# Distance to the site's neighbours and change in volume per atom in a set of point defects in crystals that contain niobium

Using UPET with PET-OMat-S+D3(BJ), the distance to the site's neighbours and change in volume per atom of 15 point defects in crystals that contain niobium were calculated, and they are listed in the following table.

```json
[
  {"crystal": "Ba3Nb2O8", "crystal structure": "R-3m", "defect": "Ta-doped, cell of 26 atoms", "mean distance to neighbours (Å)": 1.865, "change in volume (%)": -0.03},
  {"crystal": "NbInO4", "crystal structure": "P2/c", "defect": "Cd-doped, cell of 24 atoms", "mean distance to neighbours (Å)": 2.283, "change in volume (%)": 1.17},
  {"crystal": "Li2TaNbO6", "crystal structure": "R-3", "defect": "Ti-doped, cell of 40 atoms", "mean distance to neighbours (Å)": 1.976, "change in volume (%)": -1.05},
  {"crystal": "TaNbO5", "crystal structure": "P2/m", "defect": "10% As", "mean distance to neighbours (Å)": 2.627, "change in volume (%)": 4.91},
  {"crystal": "KNaTaNbO6", "crystal structure": "Pmmm", "defect": "Ti-doped, cell of 40 atoms", "mean distance to neighbours (Å)": 1.985, "change in volume (%)": -0.97},
  {"crystal": "Ta2Nb2AsP3", "crystal structure": "C2", "defect": "Se-doped, cell of 32 atoms", "mean distance to neighbours (Å)": 2.579, "change in volume (%)": -0.05},
  {"crystal": "NbCl4", "crystal structure": "C2/m", "defect": "S-doped, cell of 30 atoms", "mean distance to neighbours (Å)": 2.337, "change in volume (%)": 0.27},
  {"crystal": "NbZn2BiN4", "crystal structure": "Pm", "defect": "Pb-doped, −0.75% biaxial strain in the (010) plane, cell of 32 atoms", "mean distance to neighbours (Å)": 2.467, "change in volume (%)": -0.11},
  {"crystal": "TaNbSb2", "crystal structure": "Imm2", "defect": "10% Se", "mean distance to neighbours (Å)": 2.667, "change in volume (%)": -1.75},
  {"crystal": "K2NbBiO6", "crystal structure": "Fm-3m", "defect": "Zr-doped, cell of 40 atoms", "mean distance to neighbours (Å)": 2.112, "change in volume (%)": -0.30},
  {"crystal": "LiNbO3", "crystal structure": "R-3", "defect": "Zr-doped, cell of 40 atoms", "mean distance to neighbours (Å)": 2.108, "change in volume (%)": 2.28},
  {"crystal": "NaLiNb2O6", "crystal structure": "R3", "defect": "8.33% F", "mean distance to neighbours (Å)": 2.181, "change in volume (%)": 0.47},
  {"crystal": "NbFeSb", "crystal structure": "half-Heusler", "defect": "25% Zr", "mean distance to neighbours (Å)": 2.623, "change in volume (%)": 2.15},
  {"crystal": "LaNbO4", "crystal structure": "C2/c", "defect": "Ca-doped, cell of 24 atoms", "mean distance to neighbours (Å)": 2.478, "change in volume (%)": -2.06},
  {"crystal": "K2TaNbO6", "crystal structure": "Pm", "defect": "Zr-doped, cell of 40 atoms", "mean distance to neighbours (Å)": 2.096, "change in volume (%)": 1.73}
]
```

Comparing the distance to the site's neighbours with the change in volume per atom across the table reveals no clear pattern. TaNbO5 with 10% As has the largest change in volume per atom in the table, 4.91 %, and Ca-doped LaNbO4 has the smallest, -2.06 %.